# Computed ionisation energy and band gap of selected films with (100) faces

This table holds calculated ionisation energy and band gap for 11 films with (100) faces. The calculations used HSE06 as implemented in VASP 6.6.1. Before these calculations, each structure was relaxed with PBEsol.

| crystal | crystal structure | film | ionisation energy (eV) | band gap (eV) |
|---|---|---|---|---|
| Pb2SeS(100) | P4/nmm | 8.6 Å | 4.861 | 1.57 |
| In3SbAsP(100) | Imm2 | 10.9 Å | 5.031 | 1.19 |
| LaTeF(100) | P4/nmm | 8.5 Å | 5.349 | 2.30 |
| CdPbS2(100) | Pmn2_1 | 7.7 Å | 5.693 | 2.41 |
| Cd3Te2Se(100) | I-4m2 | 4.5 Å | 5.866 | 2.62 |
| Al6SbAsP4(100) | – | 8 Å, Sb at the surface | 6.002 | 1.92 |
| TeO2(100) | P4_32_12 | 9.6 Å | 6.479 | 3.86 |
| ZrO2(100) | P4_2/nmc | 7.2 Å | 6.897 | 5.09 |
| AgIO4(100) | I-42m | 5.2 Å | 7.978 | 2.42 |
| ZrTiO4(100) | Pmn2_1 | 7.8 Å | 8.418 | 5.47 |
| TiO2(100) | P4_2/mnm | 4.6 Å | 9.082 | 4.85 |

The largest band gap belongs to ZrTiO4(100), at 5.47 eV. The smallest band gap belongs to In3SbAsP(100), at 1.19 eV. In most cases, the ionisation energy is higher where the band gap is larger. CdPbS2(100) has a larger band gap than Al6SbAsP4(100) (2.41 eV against 1.92 eV). Its ionisation energy is nevertheless lower: 5.693 eV against 6.002 eV.